### Volume per atom, formation energy and density of states near the Fermi level for a set of crystals that contain phosphorus

Below are volume per atom, formation energy and density of states near the Fermi level of 10 crystals that contain phosphorus, calculated with PBEsol using Quantum ESPRESSO 7.5. The column of mean atomic mass is taken from the formulas alone.

| crystal | volume per atom (Å³) | mean atomic mass (u) | formation energy (eV/atom) | DOS within 0.2 eV of the Fermi level (states/eV per atom) |
|---|---|---|---|---|
| B2PN (P-3m1) | 7.6 | 16.7 | 1.00 | 0.3 |
| TiNbPC (P4/mmm) | 12.9 | 45.9 | -0.61 | 0.5 |
| TiGaP (P-62m) | 15.0 | 49.5 | -0.52 | 0.7 |
| InB2As2P (P3m1) | 17.0 | 52.9 | 0.14 | 0.1 |
| CuGeP2 (I-42d) | 18.3 | 49.5 | -0.06 | 0.5 |
| Au4SiPbP4 (Amm2) | 19.8 | 114.7 | -0.03 | 0.3 |
| YP (CsCl type) | 20.2 | 59.9 | -1.16 | 0.5 |
| Al2Sb2AsP3 (P3m1) | 25.0 | 58.2 | -0.02 | 0.4 |
| CsTi2P2 (I4/mmm) | 25.4 | 58.1 | -0.82 | 0.6 |
| KSnP (P6_3/mmc) | 30.5 | 62.9 | -0.09 | 0.5 |

The highest density of states near the Fermi level in the table belongs to TiGaP, at 0.7 states/eV per atom, and the lowest to InB2As2P, at 0.1 states/eV per atom. Crystals with a higher density of states near the Fermi level mostly have a lower formation energy. The trend does not hold for TiGaP and YP. Although the density of states near the Fermi level of TiGaP is higher (0.7 states/eV per atom versus 0.5 states/eV per atom), its formation energy is higher (-0.52 eV/atom versus -1.16 eV/atom). A mean density of states near the Fermi level of 0.6 states/eV per atom holds for the 3 crystals that contain titanium, against 0.4 states/eV per atom for the rest.